**Results: mean nearest-neighbour distances for crystals of two elements**

I used VASP with LDA to calculate the mean nearest-neighbour distances of the 10 crystals of two elements in this table. I did not calculate the mean atomic mass. It is fixed by the formula of each crystal.

```
crystal            mean atomic mass (u)  mean nearest-neighbour distance (Å)
Ta2Te (P-3m1)                    163.17                               2.8073
VIr3 (Cu3Au type)                156.90                               2.6757
AgMo (WC type)                   101.91                               2.7199
MgIn (CsCl type)                  69.56                               3.0479
Al4Pt (Ccce)                      60.60                               2.5165
Nb5C6 (P6_3/mcm)                  48.78                               2.1842
NbO2 (P4_2/mnm)                   41.63                               1.9988
Nb2O5 (Cmmm)                      37.97                               1.9199
GeO2 (P6_222)                     34.88                               1.7246
SiC (WC type)                     20.05                               2.0735
```

Of all entries, MgIn comes out with the largest mean nearest-neighbour distance (3.0479 Å). The smallest mean nearest-neighbour distance is that of GeO2, at 1.7246 Å. On the whole, the mean nearest-neighbour distance is larger where the mean atomic mass is higher. VIr3 and MgIn go against this. VIr3 has the higher mean atomic mass of the two, 156.90 u compared with 69.56 u, but its mean nearest-neighbour distance, 2.6757 Å, is smaller than the 3.0479 Å of MgIn. I see the same break in the pattern for Nb2O5 compared with SiC. Nb2O5 has a higher mean atomic mass, 37.97 u to 20.05 u, while its mean nearest-neighbour distance (1.9199 Å) is smaller than that of SiC (2.0735 Å).